## Crystals of four elements, calculated Poisson's ratio, Young's modulus and elastic constant C12

Listed below are the Poisson's ratio, Young's modulus and elastic constant C12 of 12 crystals of four elements. All values were obtained from calculations with PET-OMat-S in UPET.

```
crystal     structure  Poisson's ratio  Young's modulus (GPa)  C12 (GPa)
TiTaNbC3         I4mm           0.2386                 441.24      203.6
TiTa2CN2        P-6m2           0.2460                 431.88      144.2
BaCaMn2O6      P4/mmm           0.2611                 170.72       46.6
BaHfBiSb          R3m           0.2790                  61.69       22.3
Al3NiIrRu        P3m1           0.2993                 232.29      132.4
Si2BiSbO8       I-4m2           0.3073                 159.04       29.4
LuFeBi2O6          R3           0.3075                 111.18      102.7
TiSnPbC          P3m1           0.3085                  74.48       43.6
VMoSi2C4         P3m1           0.3188                 220.02      119.8
Cd2HgTe2Se      I-4m2           0.3288                  37.91       19.7
Ac4MgHgGe2       R-3m           0.3577                  36.02       34.8
Mn2AlAgO4       I-42m           0.3748                  81.54      103.9
```

For most entries, a higher Young's modulus is accompanied by a higher elastic constant C12. An exception is found in BaCaMn2O6 and Mn2AlAgO4: BaCaMn2O6 has the higher Young's modulus of the two (170.72 GPa against 81.54 GPa), yet its elastic constant C12 is lower than that of Mn2AlAgO4 (46.6 GPa against 103.9 GPa).

Taken together, the 3 crystals that contain titanium give a mean Young's modulus of 315.87 GPa, the remaining ones a mean of 123.38 GPa. In this set, the Young's modulus is highest for TiTaNbC3 and lowest for Ac4MgHgGe2, with values of 441.24 GPa and 36.02 GPa.